Listed are 6 sheets that contain tungsten with their electron affinity, minimum direct gap and ionisation energy, as calculated with r2SCAN+rVV10 in VASP. Before these calculations, the structures were relaxed with PBE+D3(BJ).

```
crystal                           form  electron affinity (eV)  minimum direct gap (eV)  ionisation energy (eV)
WMoO4                     single layer                   5.644                    1.898                     6.9
WMoS4                     single layer                   4.100                    1.925                     6.0
WS2                           2 layers                   3.976                    1.975                     5.5
WMoSe4                    single layer                   3.773                    1.647                     5.4
WSe2     turned 180°, Se over a hollow                   3.710                    1.776                     5.2
W2TeSe3                       2 layers                   3.502                    1.403                     4.6
```

A larger electron affinity tends to go with a larger minimum direct gap. The tendency does not hold for WMoO4 and WS2: the electron affinity of WMoO4 is larger (5.644 eV against 3.976 eV), while its minimum direct gap is smaller (1.898 eV against 1.975 eV). For the 3 crystals that contain selenium, the mean minimum direct gap is 1.609 eV, against 1.933 eV for the others. The minimum direct gap ranges from 1.403 eV for W2TeSe3 to 1.975 eV for WS2.